## Mean nearest-neighbour distance and density for a set of crystals that contain lanthanum

Please find below the mean nearest-neighbour distance and density of 10 crystals that contain lanthanum, which I calculated with MACE-MPA-0 in MACE.

\begin{tabular}{lrrr}
\hline
crystal & structure & mean nearest-neighbour distance (Å) & density (g/cm³) \\
\hline
ThLaRu6B4 & P6/mmm & 2.3646 & 10.14 \\
LaAl3O6 & P3m1 & 1.9243 & 4.33 \\
LaFe3Si2 & P6/mmm & 2.5123 & 6.67 \\
LaFe4As12 & Im-3 & 2.4029 & 7.24 \\
LaRhSn & P-62m & 2.9319 & 8.56 \\
La2VFeO6 & P4/mmm & 2.1298 & 6.44 \\
La2AlFeO6 & I4/m & 2.0428 & 6.42 \\
LaPd3 & Cu3Au type & 3.0058 & 9.91 \\
NaLaTi2O6 & Cmmm & 2.0856 & 4.95 \\
LaAu2Sn & Heusler & 3.1487 & 11.26 \\
\hline
\end{tabular}

Crystals with a larger mean nearest-neighbour distance tend, on the whole, to have a higher density as well. An exception can be seen in LaFe3Si2, whose mean nearest-neighbour distance (2.5123 Å) is larger than that of ThLaRu6B4 (2.3646 Å), while its density (6.67 g/cm³) is lower than that of ThLaRu6B4 (10.14 g/cm³). At 3.1487 Å, the mean nearest-neighbour distance of LaAu2Sn is the largest in the table. That of LaAl3O6, at 1.9243 Å, is the smallest. For ThLaRu6B4 and LaFe4As12, the mean nearest-neighbour distance hardly differs (2.3646 Å against 2.4029 Å), while the density differs clearly (10.14 g/cm³ against 7.24 g/cm³).

I should add that these calculations say nothing about whether every one of these crystals can be made. Some are known only on paper.